## Table of minimum direct gaps for crystals of space group I4/m

The minimum direct gaps of 10 crystals of space group I4/m were calculated with LDA. The program was SIESTA 5.4.2. The results are in the table. Before these calculations, the structures had been relaxed with PBEsol. Unlike the other values, the mean atomic mass follows directly from the formula.

```
crystal    minimum direct gap (eV)  mean atomic mass (u)
Sr2ZrHfO6                    3.829                 54.09
Zr4HfO10                     3.567                 46.89
Sr2TiSnO6                    2.974                 43.78
Sr2MgWO6                     2.934                 47.94
Sr2HfTiO6                    2.726                 49.76
Sr2ZrTiO6                    2.663                 41.03
ZrTiPb2O6                    2.207                 64.95
Sr2NbBiO6                    2.134                 57.31
Sr2TiPbO6                    1.602                 52.63
Sr2ScVO6                     1.416                 36.71
```

The mean atomic mass and the minimum direct gap show no clear relation in this table. The minimum direct gap ranges from 1.416 eV for Sr2ScVO6 to 3.829 eV for Sr2ZrHfO6. 3 crystals in the table contain hafnium. Their mean minimum direct gap is 3.374 eV. The other crystals have a mean minimum direct gap of 2.276 eV.